## Crystals of space group Pm-3m: net spin moments per atom

For 11 crystals of space group Pm-3m I calculated net spin moments per atom with PW91. The runs were done in FLEUR, and the results are in the table. Before these calculations, all crystal structures were relaxed with PBE. The average atomic mass column is taken from the chemical formula, not computed.

| crystal | mean atomic mass (u) | net moment per atom (μB) |
|---|---|---|
| CoNi3Cu8 | 61.95 | 0.14 |
| CoNi3W8 | 142.14 | 0.18 |
| Co4C | 49.55 | 1.15 |
| V8CoNi3 | 53.55 | 0.00 |
| Mn3InC | 58.33 | 1.15 |
| CeB6 | 29.28 | 0.11 |
| Zr3VN4 | 47.58 | 0.00 |
| Mn3SnC | 59.11 | 0.64 |
| Mn3ZnC | 48.44 | 1.36 |
| MnIr3N | 129.12 | 0.94 |
| Mn3AlC | 40.76 | 0.77 |

Zr3VN4 and Mn3ZnC have nearly the same mean atomic mass (47.58 u and 48.44 u) but clearly different net spin moment per atom (0.00 μB and 1.36 μB). Sorted by mean atomic mass, the net spin moment per atom values are scattered without a clear pattern. Splitting the table, the 5 crystals that contain carbon average 1.01 μB in net spin moment per atom, against 0.23 μB for all others.